Results for crystals of space group P3m1 that contain chlorine: lattice parameter c, volume per atom and maximum zone-centre phonon frequency without LO shift

The following table gives the lattice parameter c, volume per atom and maximum zone-centre phonon frequency without LO shift for 9 crystals of space group P3m1 that contain chlorine. The values are results of MACE-MPA-0 calculations run in MACE.

| crystal | c (Å) | volume per atom (Å³) | max. phonon at Γ, no LO shift (cm⁻¹) |
|---|---|---|---|
| NaAuCl2 | 6.9411 | 28.8 | 229.1 |
| Cu2AsCl | 7.1562 | 19.5 | 240.4 |
| CdHgAsCl | 7.1620 | 31.5 | 194.8 |
| LiCrAsCl | 6.4574 | 18.3 | 273.2 |
| Cd2AsCl | 7.4158 | 31.9 | 206.3 |
| CdHgSbCl | 7.0475 | 35.3 | 159.6 |
| Hg2AsCl | 7.2572 | 31.7 | 186.2 |
| Mn2AsCl | 6.9602 | 24.6 | 241.1 |
| CdHgPCl | 7.0367 | 29.3 | 293.2 |

In general, the lattice parameter c is larger where the volume per atom is larger. The trend does not hold for all pairs. The volume per atom of NaAuCl2 is larger than that of Cu2AsCl (28.8 Å³ against 19.5 Å³), but its lattice parameter c is smaller (6.9411 Å against 7.1562 Å). The lattice parameter c varies non-monotonically in the series CdHgPCl 7.0367 Å, CdHgAsCl 7.1620 Å, CdHgSbCl 7.0475 Å, where only one element changes, moving down a group.